Values of density, mean nearest-neighbour distance and band gap are given for 16 crystals of space group Cm. They were obtained from PBEsol calculations run in Quantum ESPRESSO. Unlike the other columns, the mean atomic mass requires no calculation beyond the formula.

<table>
<tr><th>crystal</th><th>density (g/cm³)</th><th>mean nearest-neighbour distance (Å)</th><th>band gap (eV)</th><th>mean atomic mass (u)</th></tr>
<tr><td>InAg3Au</td><td>11.8</td><td>2.87</td><td>0.000</td><td>127.08</td></tr>
<tr><td>ZnCd3Hg4Te8</td><td>6.8</td><td>2.77</td><td>0.000</td><td>139.11</td></tr>
<tr><td>AlGaIn4Sb6</td><td>5.5</td><td>2.72</td><td>0.000</td><td>107.21</td></tr>
<tr><td>In6SbAs3P2</td><td>5.4</td><td>2.60</td><td>0.000</td><td>91.45</td></tr>
<tr><td>Be3CdTe4</td><td>5.4</td><td>2.48</td><td>1.595</td><td>81.23</td></tr>
<tr><td>Ga4SbAsP2</td><td>4.9</td><td>2.40</td><td>0.237</td><td>67.19</td></tr>
<tr><td>Si7Sn</td><td>3.0</td><td>2.37</td><td>0.179</td><td>39.41</td></tr>
<tr><td>Li3AlGa2S5O</td><td>3.4</td><td>2.29</td><td>1.579</td><td>30.30</td></tr>
<tr><td>ZrHf2Ti3N6</td><td>8.9</td><td>2.12</td><td>0.000</td><td>56.32</td></tr>
<tr><td>ZrHfTi4N6</td><td>7.4</td><td>2.10</td><td>0.000</td><td>45.44</td></tr>
<tr><td>Sc2Al3In2N7</td><td>5.7</td><td>2.06</td><td>2.324</td><td>35.61</td></tr>
<tr><td>Si3C</td><td>2.7</td><td>1.95</td><td>0.000</td><td>24.07</td></tr>
<tr><td>Hf2TiGeO8</td><td>6.4</td><td>1.90</td><td>3.094</td><td>50.46</td></tr>
<tr><td>Cd2MoSiO7</td><td>5.1</td><td>1.79</td><td>2.294</td><td>41.90</td></tr>
<tr><td>In3B3AsN5</td><td>5.6</td><td>1.72</td><td>0.000</td><td>43.49</td></tr>
<tr><td>AlInB4N6</td><td>4.7</td><td>1.64</td><td>2.956</td><td>22.42</td></tr>
</table>

The table shows a broad positive relation between mean atomic mass and mean nearest-neighbour distance: a higher mean atomic mass usually accompanies a larger mean nearest-neighbour distance. A deviation: Hf2TiGeO8 has mean atomic mass 50.46 u and mean nearest-neighbour distance 1.90 Å, while Li3AlGa2S5O has mean atomic mass 30.30 u and mean nearest-neighbour distance 2.29 Å. Although the mean atomic mass of Hf2TiGeO8 is higher, its mean nearest-neighbour distance is smaller. Extremes of mean nearest-neighbour distance: maximum 2.87 Å (InAg3Au), minimum 1.64 Å (AlInB4N6).